Molybdenum vacancies: calculated defect formation energy and density of states near the Fermi level

This table covers 17 molybdenum vacancies. The columns give defect formation energy and density of states near the Fermi level, calculated with PBE using Quantum ESPRESSO 7.5.

| crystal | crystal structure | defect | defect formation energy (eV) | DOS within 0.4 eV of the Fermi level (states/eV per atom) |
|---|---|---|---|---|
| AlMo3 | Pm-3n | Mo vacancy, cell of 31 atoms | 3.43 | 0.58 |
| WMo | P4/mmm | Mo vacancy, +0.75% biaxial strain in the (001) plane, cell of 31 atoms | 3.36 | 0.53 |
| ZrMo2 | cubic Laves | Mo vacancy, cell of 23 atoms | 3.34 | 0.87 |
| ZrMoSi | Fmmm | Mo vacancy, cell of 23 atoms | 3.04 | 0.68 |
| TaCo6Mo | P4/mmm | Mo vacancy, cell of 31 atoms | 2.82 | 1.00 |
| Mo2N | P6_3/mmc | Mo vacancy, cell of 23 atoms | 2.38 | 0.68 |
| CuIrMo6 | P4/mmm | Mo vacancy (next to 4 Ir and 8 Mo), cell of 31 atoms | 2.36 | 0.86 |
| KAgMo2C2 | P-6m2 | Mo vacancy, cell of 23 atoms | 2.20 | 0.58 |
| HfMoN2 | P-6m2 | Mo vacancy, cell of 35 atoms | 2.09 | 0.35 |
| TiMoN2 | P3m1 | Mo vacancy (site 1 of 2), cell of 31 atoms | 1.93 | 0.48 |
| Mo3Si | Pm-3n | Mo vacancy, cell of 31 atoms | 1.82 | 0.54 |
| Al2Mo | P4/mmm | Mo vacancy, +0.75% biaxial strain in the (001) plane, cell of 47 atoms | 1.82 | 0.50 |
| MoN | P6_3/mmc | Mo vacancy (site 1 of 2), −1% biaxial strain in the (0001) plane, cell of 31 atoms | 0.90 | 0.40 |
| MoP | WC type | Mo vacancy, cell of 35 atoms | 0.81 | 0.42 |
| WMo7N8 | Cm | Mo vacancy (site 3 of 5), cell of 31 atoms | 0.81 | 0.46 |
| WMo3N4 | P-3m1 | Mo vacancy (site 1 of 2), cell of 31 atoms | 0.71 | 0.39 |
| WMoN2 | P3m1 | Mo vacancy (site 2 of 2), cell of 31 atoms | 0.23 | 0.41 |

The highest defect formation energy belongs to the Mo vacancy in AlMo3. The lowest belongs to the Mo vacancy in WMoN2. Where the defect formation energy is higher, the density of states near the Fermi level is usually higher too. The tendency does not hold for the Mo vacancy in WMo and the Mo vacancy in CuIrMo6. The Mo vacancy in WMo has a higher defect formation energy (3.36 eV vs. 2.36 eV). Its density of states near the Fermi level is nonetheless lower (0.53 states/eV per atom vs. 0.86 states/eV per atom). The defect energies refer to the pure elements as the source and sink of atoms. The defects carry no charge.